**Overview of crystals of three elements with calculated effective electron mass and minimum direct gap**

The table lists the effective electron mass and minimum direct gap of 13 crystals of three elements, calculated with GLLB-SC in GPAW 26.7.0. The crystal structures come from a prior relaxation with PBEsol. The mean atomic mass in the table follows from the formula and is not a calculated result.

| crystal | mean atomic mass (u) | electron mass (mₑ) | minimum direct gap (eV) |
|---|---|---|---|
| Sr2ZnN2 (I4/mmm) | 53.7 | 0.426 | 2.36 |
| CaMoO4 (I4_1/a) | 33.3 | 3.838 | 5.47 |
| Mg2PBr (P-6m2) | 39.9 | 0.331 | 2.89 |
| Si2Ge3Sn (I-4m2) | 65.5 | 0.214 | 0.50 |
| NaAgCl2 (P-3m1) | 50.4 | 0.470 | 3.46 |
| Mg3CdF8 (C2/m) | 28.1 | 0.739 | 9.39 |
| Pb2SeS (P3m1) | 131.4 | 0.348 | 2.12 |
| Mg3ZnF8 (Cmmm) | 24.2 | 0.695 | 10.09 |
| Si2PbN4 (Imma) | 45.6 | 0.284 | 1.11 |
| Ca2PBr (R-3m) | 47.8 | 0.484 | 3.47 |
| Ga3InO6 (R3) | 42.0 | 0.257 | 4.33 |
| CsCaF3 (cubic perovskite) | 46.0 | 0.487 | 12.82 |
| AlBiO3 (R3m) | 56.8 | 0.354 | 5.08 |

The minimum direct gap ranges from 0.50 eV for Si2Ge3Sn to 12.82 eV for CsCaF3. In general, the effective electron mass rises with the minimum direct gap, although not in every case. Counter to this tendency, the effective electron mass of Ga3InO6 (0.257 mₑ) is smaller than that of Sr2ZnN2 (0.426 mₑ), even though the minimum direct gap of Ga3InO6 is larger (4.33 eV vs 2.36 eV). Likewise, CsCaF3 reaches a larger minimum direct gap than CaMoO4, 12.82 eV compared with 5.47 eV, while its effective electron mass is smaller, with 0.487 mₑ for CsCaF3 and 3.838 mₑ for CaMoO4. The 3 crystals that contain fluorine have a mean minimum direct gap of 10.77 eV, the others a mean of 3.08 eV.